# Computed change in volume per atom and distance to the site's neighbours of selected point defects in crystals that contain germanium

This table lists the change in volume per atom and distance to the site's neighbours of 12 point defects in crystals that contain germanium, calculated with MACE-MPA-0+D3(BJ) in MACE 0.3.16.

```
crystal	crystal structure	defect	change in volume (%)	mean distance to neighbours (Å)
KAlGeO4	P31c	16.7% Si	-0.859	1.638
Ge3N4	Fd-3m	6.25% C	0.823	1.946
Si3Ge2SnN8	Pm	Al-doped, cell of 42 atoms	0.697	1.882
ZrHfGe2O8	I-4	25% Ga	1.172	1.872
BeCdGe2P4	I-4	Sn-doped, cell of 40 atoms	1.159	2.532
LiGe2N3	Cmc2_1	O-doped, cell of 36 atoms	-0.033	1.881
Si4GeC5	I-4m2	Sb-doped, cell of 50 atoms	1.457	2.100
Li2TiGeO5	P4/nmm	Al-doped, cell of 36 atoms	0.096	1.769
SiGeO4	Cmmm	3.12% N, −1% biaxial strain in the (001) plane	0.090	1.792
Si3Ge3N8	R3	6.25% C	0.913	1.842
Mg2Ge	antifluorite	Ca-doped, cell of 24 atoms	2.543	2.803
Mg2GeSnO6	R3	Sb-doped, cell of 40 atoms	3.653	2.296
```

Of the crystals listed, Sb-doped Mg2GeSnO6 has the largest change in volume per atom (3.653 %) and KAlGeO4 with 16.7% Si the smallest (-0.859 %). A larger change in volume per atom goes, for most of the crystals, with a larger distance to the site's neighbours. One case that departs from this is ZrHfGe2O8 with 25% Ga, whose change in volume per atom of 1.172 % exceeds the 0.823 % of Ge3N4 with 6.25% C, while its distance to the site's neighbours of 1.872 Å is smaller than the 1.946 Å of Ge3N4 with 6.25% C.